### Worked example: volume per atom and density of states near the Fermi level of crystals of space group C2/m that contain tin

The volume per atom and density of states near the Fermi level of 15 crystals of space group C2/m that contain tin were calculated with PBEsol. The program was GPAW 26.7.0. The results are in the table.

```
crystal,volume per atom (Å³),DOS within 0.2 eV of the Fermi level (states/eV per atom)
Tl2SnPbTe4,31.6,0.60
In2Sn,25.7,0.50
Ge3Sn4,24.1,0.47
Ni3Sn2Bi2,18.9,0.45
GeSn3,24.7,0.45
GeSn,22.5,0.44
Li3Sn2Bi2,23.2,0.39
In2CuSn,21.8,0.39
In2Au3Sn,20.8,0.29
Co2PtSnO4,10.8,0.27
Na6HgSn2,28.3,0.17
Na6CdSn2,28.4,0.15
Na6ZnSn2,27.6,0.11
Ge3Sn,25.7,0.10
Ge2Sn,26.5,0.05
```

The density of states near the Fermi level and the volume per atom show no clear relation in this table. Going down the group in Na6ZnSn2 0.11 states/eV per atom, Na6CdSn2 0.15 states/eV per atom, Na6HgSn2 0.17 states/eV per atom, the density of states near the Fermi level rises step by step. The density of states near the Fermi level ranges from 0.05 states/eV per atom for Ge2Sn to 0.60 states/eV per atom for Tl2SnPbTe4. Take the 3 crystals that contain sodium. Their density of states near the Fermi level is 0.14 states/eV per atom on average. The remaining crystals average 0.37 states/eV per atom.